Calculated distance to the site's neighbours and substitution energy across lead-doped crystals that contain selenium

For 7 lead-doped crystals that contain selenium, we calculate the distance to the site's neighbours and substitution energy with PBE, running the calculations in VASP, and collect the results in the table below.

| crystal | crystal structure | defect | mean distance to neighbours (Å) | substitution energy (eV) |
|---|---|---|---|---|
| InAuTeSe | R3m | Pb-doped, cell of 28 atoms | 3.07 | -0.13 |
| ZrSe | NiAs type | Pb-doped, cell of 36 atoms | 2.96 | 3.23 |
| Sc4Se3S3 | – | Pb-doped, sheet, cell of 20 atoms | 2.94 | 4.16 |
| Li3PSe4 | I-42m | Pb-doped, cell of 32 atoms | 2.93 | 2.68 |
| InAgSe2 | I-42d | Pb-doped, cell of 32 atoms | 2.82 | 0.92 |
| GaCd2CuSe4 | I-42m | Pb-doped, cell of 32 atoms | 2.82 | 1.09 |
| GaInSeS | – | Pb-doped, sheet, cell of 36 atoms | 2.75 | 1.43 |

The substitution energies scatter without a clear trend when we order the crystals by distance to the site's neighbours. Between Pb-doped InAuTeSe, at -0.13 eV, and Pb-doped Sc4Se3S3, at 4.16 eV, lie the substitution energies of all the other crystals.

The defects are neutral, and their energies refer to atoms exchanged with the pure elements.